Using GPAW with PBE, the minimum direct gap and surface energy were calculated for each of 14 films with (001) faces, and the table records the results.

| crystal | crystal structure | film | minimum direct gap (eV) | surface energy (J/m²) |
|---|---|---|---|---|
| RbBH4(001) | F-43m | 17.4 Å | 5.65 | 0.08 |
| BaWO4(001) | I4_1/a | 6.5 Å | 4.56 | 0.33 |
| SrCO3(001) | Pnma | 4.3 Å | 3.65 | 0.52 |
| SiO2(001) | P4_32_12 | 7.1 Å | 3.61 | 1.86 |
| Al2O3(001) | C2/m | 16.5 Å | 2.76 | 1.45 |
| YVO4(001) | I4_1/a | 8.5 Å | 2.63 | 0.62 |
| MgZnO2(001) | I4_1/amd | 8.6 Å | 2.61 | 0.71 |
| HfO2(001) | rutile | 4.9 Å | 2.53 | 2.26 |
| HfSnO4(001) | P2/c | 10.6 Å | 2.18 | 1.20 |
| GeO2(001) | C2/m | 12.8 Å | 1.69 | 0.35 |
| Ta3N5(001) | Cmcm | 10.3 Å | 1.40 | 1.64 |
| GeSnO4(001) | P2_1/c | 10.3 Å | 1.05 | 1.27 |
| ZnAs(001) | Pbca | 7.6 Å | 0.96 | 0.37 |
| CdSe2(001) | Pa-3 | 13.5 Å | 0.86 | 0.17 |

Reading down the column, we found the largest minimum direct gap for RbBH4(001) (5.65 eV) and the smallest minimum direct gap for CdSe2(001) (0.86 eV). Sorting the crystals by minimum direct gap left their surface energy values in no recognisable order.